# Table of distance to the site's neighbours and substitution energy for point defects in crystals that contain hafnium

Calculated values, PBEsol in the unnamed code: distance to the site's neighbours and substitution energy for 8 point defects in crystals that contain hafnium, one row per crystal.

```
crystal,crystal structure,defect,mean distance to neighbours (Å),substitution energy (eV)
HfTi2VO8,Cmm2,"Cr-doped, cell of 24 atoms",1.9588,3.11
KLaHf2O6,I-42m,"Sc-doped, cell of 40 atoms",2.0564,0.97
HfTa2C3,I4/mmm,"B-doped, cell of 30 atoms",2.2682,0.73
HfNbC2,P4/mmm,"Zr-doped, cell of 32 atoms",2.2760,0.18
Hf2Ti4C3N3,Cm,"P-doped, cell of 24 atoms",2.3175,1.17
Hf5N4,R-3m,"O-doped, cell of 36 atoms",2.3202,-0.93
SrHfP2,R-3m,"Y-doped, cell of 28 atoms",2.8630,-0.97
HfMoAs4,Cm,"Sb-doped, cell of 36 atoms",2.8947,0.48
```

On the whole the substitution energy falls as the distance to the site's neighbours rises, with some exceptions. P-doped Hf2Ti4C3N3 and B-doped HfTa2C3 do not fit the trend: distance to the site's neighbours 2.3175 Å against 2.2682 Å, yet substitution energy 1.17 eV against 0.73 eV, so the substitution energy of P-doped Hf2Ti4C3N3 is higher.

The defects here are neutral. Their energies refer to exchanging atoms with the pure elements.